Below are the density and lattice parameter a of 16 crystals with the cubic Laves structure, each calculated with PBE using GPAW 26.7.0. With PBE, calculated volumes tend to exceed measured ones slightly, so the densities are slightly underestimated.

| crystal | density (g/cm³) | a (Å) |
|---|---|---|
| Be2Cu | 5.0 | 6.0221 |
| ZrCo2 | 8.5 | 6.8967 |
| NbCr2 | 7.8 | 6.9409 |
| ZrNi2 | 8.2 | 6.9630 |
| Ru2W | 14.3 | 7.1021 |
| CaNi2 | 5.6 | 7.2013 |
| HfV2 | 9.5 | 7.3313 |
| LaNi2 | 8.5 | 7.3767 |
| ScIr2 | 14.1 | 7.3947 |
| NaPt2 | 12.6 | 7.5789 |
| LaIr2 | 15.0 | 7.7356 |
| SrRh2 | 8.3 | 7.7758 |
| LaPt2 | 14.4 | 7.8667 |
| RbBi2 | 7.3 | 9.7143 |
| CsHg2 | 7.7 | 9.7499 |
| CsBi2 | 7.7 | 9.8131 |

- The lattice parameter a is largest for CsBi2 and smallest for Be2Cu, at 9.8131 Å and 6.0221 Å respectively.
- The density does not follow the lattice parameter a in any clear way here.
- With lattice parameters a of 6.9630 Å and 7.1021 Å, ZrNi2 and Ru2W are almost alike. Their densities, 8.2 g/cm³ and 14.3 g/cm³, are not.